The 9 crystals of two elements in the table below were calculated with rSCAN in VASP 6.6.1, and for each we give the elastic constant C11, bulk modulus, elastic constant C44 and Young's modulus.

```
crystal             C11 (GPa)  bulk modulus (GPa)  C44 (GPa)  Young's modulus (GPa)
TiPt3 (Cu3Au type)     365.89                 258     147.14                  302.1
HfN (rock salt)        638.11                 294     131.09                  433.0
BaS (rock salt)         99.82                  44      19.43                   66.3
ZrC (zinc blende)      183.98                 153      60.49                  113.6
BaO (rock salt)        133.31                  77      34.60                   96.8
MgO (rock salt)        325.19                 173     160.62                  330.9
CdO (rock salt)        224.64                 150      52.35                  144.1
HfRu (CsCl type)       413.50                 212      85.58                  276.3
InAs (zinc blende)      77.88                  54      30.64                   64.3
```

Crystals with a higher Young's modulus tend to have a higher elastic constant C11 as well, though not necessarily without exceptions. One departure concerns MgO and HfRu. With 330.9 GPa, MgO has a higher Young's modulus than HfRu with 276.3 GPa, but its elastic constant C11 is lower: 325.19 GPa compared with 413.50 GPa. The Young's modulus ranges from 64.3 GPa for InAs to 433.0 GPa for HfN.